Calculations with PBEsol in the unnamed code were carried out for 8 crystals that contain germanium. The table lists the resulting density and volume per atom. Unlike the other columns, the mean atomic mass came directly from the composition.

| crystal | density (g/cm³) | mean atomic mass (u) | volume per atom (Å³) |
|---|---|---|---|
| Li4Zn2SiGeO8 (Pm) | 3.86 | 24 | 10.410 |
| Ti4Ni3Si3Ge2 (C2) | 6.01 | 50 | 13.747 |
| Nb2GeC (P6_3/mmc) | 7.98 | 68 | 14.062 |
| Ti8Si5Ge3 (P2/m) | 5.23 | 46 | 14.718 |
| RhGe (Pnma) | 9.84 | 88 | 14.816 |
| TaNbGe4 (F222) | 9.80 | 94 | 15.938 |
| GaRu3Ge2 (P-6m2) | 8.72 | 86 | 16.445 |
| Si4Ge3SnPb3C5 (Pm) | 6.59 | 71 | 17.812 |

A higher mean atomic mass mostly went together with a larger volume per atom. The trend did not hold for RhGe compared with Si4Ge3SnPb3C5. Although RhGe had the higher mean atomic mass (88 u versus 71 u), its volume per atom (14.816 Å³) was smaller than that of Si4Ge3SnPb3C5 (17.812 Å³). The volume per atom was largest for Si4Ge3SnPb3C5 (17.812 Å³) and smallest for Li4Zn2SiGeO8 (10.410 Å³).